Computed effective hole mass and mean nearest-neighbour distance across crystals of space group Imm2

This table holds calculated effective hole mass and mean nearest-neighbour distance for 7 crystals of space group Imm2. The method was PBEsol, and the program was VASP.

```
crystal      hole mass (mₑ)  mean nearest-neighbour distance (Å)
Li2GeSe3              0.899                                 2.39
Al2InAsP2             0.247                                 2.42
AlGa4In2P7            0.239                                 2.40
MgHg2S3               0.214                                 2.48
ZnCdHgS3              0.199                                 2.43
Cd3Te2S               0.144                                 2.63
Al2GaIn2As5           0.096                                 2.49
```

Top of the range in mean nearest-neighbour distance: Cd3Te2S, 2.63 Å. Bottom: Li2GeSe3, 2.39 Å. In most cases, where the effective hole mass is larger, the mean nearest-neighbour distance is smaller. Compare Al2InAsP2 and AlGa4In2P7. Al2InAsP2 has the larger effective hole mass, 0.247 mₑ against 0.239 mₑ. Its mean nearest-neighbour distance, 2.42 Å, is still larger than the 2.40 Å of AlGa4In2P7.